**Results for point defects in crystals that contain carbon, density of states near the Fermi level and distance to the site's neighbours**

The table lists the density of states near the Fermi level and distance to the site's neighbours of 11 point defects in crystals that contain carbon. All values were calculated with r2SCAN in VASP 6.6.1.

| crystal | crystal structure | defect | DOS within 0.4 eV of the Fermi level (states/eV per atom) | mean distance to neighbours (Å) |
|---|---|---|---|---|
| V2AlC | P6_3/mmc | Mo-doped, cell of 32 atoms | 0.53 | 2.09 |
| Nb4AlRuC2 | P-3m1 | 8.33% B | 0.47 | 2.22 |
| Nb4Al2CN | P-3m1 | 25% Sb | 0.47 | 2.79 |
| NbGeC2 | P3m1 | 8.33% Ta | 0.30 | 2.06 |
| Hf6C5 | C2/m | 20% Cl | 0.29 | 2.54 |
| ZrNbC2 | R-3m | 14.3% Sc | 0.29 | 2.33 |
| Ta2NbSiC2 | I4mm | Hf-doped, cell of 30 atoms | 0.28 | 2.21 |
| VSiC2 | P3m1 | 25% Bi | 0.24 | 2.44 |
| Hf4CN3 | Cmmm | 8.33% B | 0.23 | 2.28 |
| YCI | – | 25% N, sheet | 0.17 | 1.35 |
| Si3Ge3C2 | P3m1 | Al-doped, cell of 32 atoms | 0.13 | 2.33 |

For these crystals, the distance to the site's neighbours cannot be told from the density of states near the Fermi level. No clear relation is found. The distance to the site's neighbours ranges from 1.35 Å for YCI with 25% N to 2.79 Å for Nb4Al2CN with 25% Sb.